### Calculated mean nearest-neighbour distance and formation energy for crystals that contain nickel

For 12 crystals that contain nickel, we calculated the mean nearest-neighbour distance and formation energy with PBE in the unnamed plane-wave code, and the results are collected below. The mean atomic mass was worked out from the formula of each crystal, not from the calculations.

| crystal | structure | mean atomic mass (u) | mean nearest-neighbour distance (Å) | formation energy (eV/atom) |
|---|---|---|---|---|
| La2InNiSb4 | P-4m2 | 117.3 | 3.05 | −0.6287 |
| Al2CoNi | P4/mmm | 42.9 | 2.48 | −0.6173 |
| Sc2Ni2N3Cl3 | P-6m2 | 35.6 | 2.15 | −0.5630 |
| CoNi4Si10 | Immm | 38.3 | 2.33 | −0.3964 |
| Ta3Co2NiSi3 | P3m1 | 89.3 | 2.40 | −0.3332 |
| Co5Ni3Si2Ge2 | Pmm2 | 56.0 | 2.33 | −0.2853 |
| Fe4Ni3PdB8 | Cm | 37.0 | 1.96 | −0.2781 |
| AlNi3 | P-3m1 | 50.8 | 2.47 | −0.1582 |
| Ni3Sb | Fm-3m | 74.5 | 2.57 | −0.0887 |
| Al4NiAg3 | R-3m | 61.3 | 2.74 | −0.0835 |
| In8NiAg3 | P422 | 108.4 | 2.84 | −0.0433 |
| In4Ni | I4/mmm | 103.6 | 2.94 | 0.0097 |

A higher mean atomic mass tends to go with a larger mean nearest-neighbour distance, although not in every case. Comparing Ta3Co2NiSi3 and Al2CoNi shows an exception. The mean atomic mass is higher for Ta3Co2NiSi3 (89.3 u) than for Al2CoNi (42.9 u). The mean nearest-neighbour distance, however, is smaller for Ta3Co2NiSi3 (2.40 Å) than for Al2CoNi (2.48 Å). In this set, Fe4Ni3PdB8 has the smallest mean nearest-neighbour distance, at 1.96 Å, and La2InNiSb4 the largest mean nearest-neighbour distance, at 3.05 Å.